**Computed density of states near the Fermi level and mean nearest-neighbour distance for a set of films with (111) faces**

For 15 films with (111) faces, the density of states near the Fermi level and mean nearest-neighbour distance were calculated with PBEsol using GPAW, and the results are collected in the following table.

```
crystal,crystal structure,film,DOS within 0.2 eV of the Fermi level (states/eV per atom),mean nearest-neighbour distance (Å)
NiSi2(111),fluorite,15.6 Å,0.3,2.32
Li3As(111),Cu3Au type,11.4 Å,0.4,2.71
Nb(111),bcc,6.6 Å,1.0,2.65
Mo(111),bcc,3.6 Å,1.9,2.48
Ta(111),bcc,7.6 Å,1.2,2.69
Sc3Al(111),Cu3Au type,10.1 Å,1.5,3.01
CoSi2(111),fluorite,6.1 Å,0.6,2.28
Au(111),fcc,7.1 Å,0.3,2.90
InAg3(111),Cu3Au type,7.2 Å,0.5,2.90
In2Pt(111),–,"15 Å, In at the surface",0.4,2.75
Pd(111),–,"13 Å, Pd at the surface",2.2,2.74
Co(111),fcc,10.0 Å,1.1,2.42
LaIn3(111),Cu3Au type,5.4 Å,0.5,3.04
LiCd(111),Fd-3m,7.6 Å,0.4,2.79
Al3Rh(111),Cu3Au type,4.4 Å,0.4,2.68
```

The mean nearest-neighbour distance and the density of states near the Fermi level do not appear to be related in any consistent way for these crystals. For Li3As(111) and Pd(111), the mean nearest-neighbour distance takes almost the same value (2.71 Å and 2.74 Å), whereas the density of states near the Fermi level clearly does not (0.4 states/eV per atom and 2.2 states/eV per atom).